The following table gives the net spin moments per atom for 9 crystals that contain nickel. These values come from r2SCAN calculations carried out in VASP. The crystal structures had been relaxed with PBE before these calculations. The mean atomic mass follows from the formula alone and does not depend on the calculations.

| crystal | mean atomic mass (u) | net moment per atom (μB) |
|---|---|---|
| Co2Ni2PtSi3 (Pm) | 64.3 | 0.260 |
| NiCu (P4/nmm) | 61.1 | 0.296 |
| MnCoNi3Pt3 (P-4m2) | 109.4 | 1.184 |
| La2NiO4 (I4/mmm) | 57.2 | 0.000 |
| VNiSi (half-Heusler) | 45.9 | 0.334 |
| Ni4N (Pm-3m) | 49.8 | 0.407 |
| FeNi3PdPt3 (P-4m2) | 115.4 | 0.870 |
| CdNiO2 (R-3m) | 50.8 | 0.000 |
| NiAgAuPd (Cm) | 117.5 | 0.222 |

The net spin moment per atom and the mean atomic mass show no clear relation in this set. Averaged over the 3 crystals that contain platinum, the net spin moment per atom is 0.771 μB, against 0.210 μB for the other crystals.